We calculated the mean nearest-neighbour distance and density of 13 crystals of three elements with SevenNet-0 in SevenNet. The table reports the results.

```
crystal            mean nearest-neighbour distance (Å)  density (g/cm³)
SiGeO4 (F-43m)                                  1.6322              2.4
SbPO4 (Cmmm)                                    1.7984              5.4
Mg2Cd3O5 (I-4m2)                                2.1180              5.2
Sc3InN4 (P-43m)                                 2.1239              4.3
FeBiS3 (R3m)                                    2.3488              6.3
Cu4I3Cl (P-43m)                                 2.4816              5.4
CoNiIr (P3m1)                                   2.4899             13.8
MgSnP2 (R3m)                                    2.5044              3.3
HfMoSi (Pnma)                                   2.6040             10.0
MnNi2Sb (Heusler)                               2.6188              8.8
CaAl2Si2 (P-3m1)                                2.6207              2.3
ThPt2Ge2 (P4/nmm)                               2.6573             13.2
Mg2AsBr (R-3m)                                  2.7710              3.6
```

At 2.7710 Å, the mean nearest-neighbour distance of Mg2AsBr is the largest in the table. At the other end stands SiGeO4, with 1.6322 Å. Within this set, knowing the mean nearest-neighbour distance of a crystal says little about its density. CoNiIr and MgSnP2 have nearly the same mean nearest-neighbour distance, 2.4899 Å and 2.5044 Å. Their densities differ clearly, at 13.8 g/cm³ and 3.3 g/cm³.